Work function, net spin moment per atom and surface energy in a set of films that contain gadolinium

The table below lists the work function, net spin moment per atom and surface energy of 18 films that contain gadolinium, all calculated with PBEsol in VASP 6.6.1.

| crystal | crystal structure | film | work function (eV) | net moment per atom (μB) | surface energy (J/m²) |
|---|---|---|---|---|---|
| GdN(001) | rock salt | 4.9 Å | 2.354 | 3.5 | 0.93 |
| GdFe2Ge2(100) | I4/mmm | 6.0 Å | 3.987 | 2.1 | 1.99 |
| GdYGe2(010) | Amm2 | 4.3 Å | 3.754 | 2.0 | 1.79 |
| LiGd(110) | CsCl type | 5.2 Å | 3.147 | 3.8 | 0.71 |
| GdP(001) | rock salt | 14.1 Å | 4.033 | 3.5 | 0.83 |
| Gd2BiO2(101) | I4/mmm | 7.4 Å | 2.660 | 2.8 | 0.95 |
| GdZnSi(11-20) | P-6m2 | 4.1 Å | 3.896 | 2.5 | 1.51 |
| GdB12(001) | Fm-3m | 7.5 Å | 5.208 | 0.5 | 3.94 |
| GdAl3Cu(100) | I4mm | 4.1 Å | 4.227 | 1.4 | 1.46 |
| GdC2(110) | I4/mmm | 10.4 Å | 2.768 | 2.3 | 0.75 |
| GdCd(110) | CsCl type | 5.3 Å | 3.418 | 3.8 | 1.01 |
| GdYN2(110) | P4/mmm | 9.8 Å | 2.900 | 1.7 | 1.05 |
| GdS(110) | rock salt | 3.9 Å | 2.897 | 3.7 | 1.23 |
| GdPd3(111) | Cu3Au type | 4.7 Å | 3.934 | 1.8 | 1.46 |
| GdY2N3(11-20) | P-3m1 | 5.2 Å | 2.700 | 1.2 | 2.57 |
| GdMgGa(10-10) | P-62m | 6.3 Å | 3.080 | 2.5 | 1.32 |
| GdNiSi(100) | P4/nmm | 4.0 Å | 3.273 | 2.4 | 1.51 |
| GdPt3(111) | Cu3Au type | 7.1 Å | 4.454 | 1.8 | 1.74 |

- For the 3 crystals in the table that contain yttrium, the mean net spin moment per atom comes to 1.6 μB. For all the others it is 2.6 μB.
- Most of the time, the crystals whose surface energy is higher are the ones whose net spin moment per atom is smaller.
- GdS(110) and GdC2(110) depart from this pattern. The surface energy is higher for GdS(110) (1.23 J/m²) than for GdC2(110) (0.75 J/m²), yet the net spin moment per atom of GdS(110), at 3.7 μB, is larger than the 2.3 μB found for GdC2(110).